**Calculated values for point defects in crystals that contain cadmium: gap between filled and empty levels and outward shift of the neighbours**

Each of the 8 point defects in crystals that contain cadmium in the table has been treated with PBEsol in VASP, and the gap between filled and empty levels and outward shift of the neighbours given there are the results of these calculations.

```
crystal      crystal structure                                                defect  gap between filled and empty levels (eV)  mean outward shift of neighbours (Å)
Cd2SiGeAs4                 I-4     As-on-Cd antisite (site 1 of 2), cell of 32 atoms                                      0.00                                   0.0
BeCdSeS                   Pmm2                           S vacancy, cell of 31 atoms                                      1.89                                   0.5
Zn2CdHg3Te6               P3m1            Hg vacancy (site 1 of 3), cell of 35 atoms                                      0.00                                  -0.3
Zn3Cd2HgTe6               P3m1     Te-on-Zn antisite (site 1 of 3), cell of 36 atoms                                      0.33                                   0.3
Lu4CdNi                  F-43m                          Cd vacancy, cell of 23 atoms                                      0.00                                   0.0
Cd2HgTe2Se                P3m1  Te vacancy (next to 3 Cd and 1 Hg), cell of 23 atoms                                      0.33                                  -0.3
MgZn2Cd3Te6               P3m1            Te vacancy (site 6 of 6), cell of 35 atoms                                      0.70                                  -0.5
MnCdSe2                   C2/m                   Cd-on-Mn antisite, cell of 32 atoms                                      0.14                                   0.1
```

Splitting the table, one finds a mean gap between filled and empty levels of 0.79 eV among the 3 crystals that contain selenium and of 0.21 eV among the others. The outward shift of the neighbours gives little indication of the gap between filled and empty levels here.